Listed below are maximum gap near the Fermi level and change in volume per atom for 9 point defects in crystals that contain silicon. None of the values is measured, since all come from PBEsol calculations in VASP 6.6.1.

| crystal | crystal structure | defect | max. gap near the Fermi level (eV) | change in volume (%) |
|---|---|---|---|---|
| Sr2Si | Pnma | 25% P | 0.31 | -1.5 |
| NiSi3P4 | I-42m | Co-doped, cell of 32 atoms | 0.21 | -0.2 |
| Si | I4_1/amd | As-doped, −0.8% biaxial strain in the (001) plane, cell of 32 atoms | 0.32 | 0.0 |
| Si3N4 | I-43d | 3.12% O | 3.81 | 0.3 |
| SiC | P6_3mc | 4.17% Al | 1.34 | 0.7 |
| Ti3SiO8 | P-4m2 | N-doped, cell of 24 atoms | 2.13 | 0.8 |
| Si5SnC6 | Cm | 5.56% B | 1.70 | 1.0 |
| Mg2SiSnN4 | I-4 | 10% In, +3% biaxial strain in the (001) plane | 1.69 | 1.9 |
| SiO2 | C2/c | 12.5% N | 4.09 | 3.5 |

Across the table, the change in volume per atom is largest for SiO2 with 12.5% N and smallest for Sr2Si with 25% P. The two values are 3.5 % and -1.5 %. Where the change in volume per atom is larger, the maximum gap near the Fermi level is usually larger as well. One exception concerns Mg2SiSnN4 with 10% In and Si3N4 with 3.12% O. Of the two, Mg2SiSnN4 with 10% In has the larger change in volume per atom, at 1.9 % compared with 0.3 %. Its maximum gap near the Fermi level of 1.69 eV is nevertheless smaller than the 3.81 eV found for Si3N4 with 3.12% O.